Point defects in crystals that contain calcium and their maximum gap near the Fermi level and maximum atomic spin moment

We used GPAW with PBE to calculate the maximum gap near the Fermi level and maximum atomic spin moment of 12 point defects in crystals that contain calcium. The table shows the values.

| crystal | crystal structure | defect | max. gap near the Fermi level (eV) | max. spin moment of an atom (μB) |
|---|---|---|---|---|
| CaLa2SnO6 | R-3 | Sb-doped, cell of 40 atoms | 2.442 | 0.2 |
| CaRh2O4 | spinel | 12.5% F | 0.275 | 0.7 |
| CaCuF4 | I4/mcm | Ca-on-Cu antisite, cell of 24 atoms | 3.072 | 0.7 |
| CaF2 | I4/mmm | Sc-doped, +1% biaxial strain in the (001) plane, cell of 24 atoms | 6.722 | 0.7 |
| Ca2SiCO6 | R32 | 25% Na | 3.765 | 0.1 |
| Rb2CaMgF6 | Fm-3m | F vacancy, cell of 29 atoms | 4.961 | 0.0 |
| CsCaCl3 | Cmmm | Bi-doped, −1.5% biaxial strain in the (110) plane, cell of 30 atoms | 2.784 | 0.3 |
| Rb2CaSnCl6 | R3 | Rb vacancy (site 1 of 2), cell of 29 atoms | 3.078 | 0.2 |
| CaMgH4 | P2_1/m | H vacancy (site 3 of 4), cell of 23 atoms | 0.745 | 0.1 |
| CaSiSnO5 | C2/c | Fe-doped, cell of 32 atoms | 0.945 | 3.1 |
| Ca3PI3 | Pm-3m | I vacancy, cell of 27 atoms | 0.716 | 0.0 |
| Sr2CaO3 | P-3m1 | Ca vacancy, −2.4% biaxial strain in the (0001) plane, cell of 23 atoms | 3.530 | 0.2 |

The maximum gap near the Fermi level is largest for Sc-doped CaF2 and smallest for CaRh2O4 with 12.5% F. Across the table, the maximum gap near the Fermi level does not predict the maximum atomic spin moment in any clear way. Averaged over the 3 crystals that contain fluorine, the maximum gap near the Fermi level is 4.918 eV. The other crystals average 2.031 eV.